## On the density and transverse speed of sound of crystals of four elements

Calculations with MACE-MPA-0 in MACE yield the density and transverse speed of sound of 12 crystals of four elements, which the table collects.

```
crystal      structure  density (g/cm³)  transverse speed of sound (km/s)
Ta3Nb3CN5           Cm            11.48                              3.83
Mg6Al3GaO12         Cm             3.32                              3.65
MnCoNi5Pd         Pmm2             9.03                              3.18
GaCuSn2O6           R3             6.59                              2.77
CaTiTeO2        P4/mmm             4.50                              2.54
NiPt3Si3Ge          Pm            11.17                              2.43
Zn2SiSnO6          R-3             5.82                              2.41
MgZn2CdO4           P1             4.90                              2.33
Mg2SiSnAs4          C2             3.94                              2.29
Al2CuAgTe4       I-42m             5.11                              1.83
GdTlTeSe           R3m             7.11                              1.59
InCu2Au2Bi        I4mm            11.86                              1.26
```

Knowing the transverse speed of sound of a crystal here says little about its density. The mean density is 4.05 g/cm³ for the 3 crystals that contain magnesium and 8.07 g/cm³ for the others. For NiPt3Si3Ge and Zn2SiSnO6, the transverse speed of sound is almost the same (2.43 km/s and 2.41 km/s), while the density is 11.17 g/cm³ for the first and 5.82 g/cm³ for the second. The density ranges from 3.32 g/cm³ for Mg6Al3GaO12 to 11.86 g/cm³ for InCu2Au2Bi.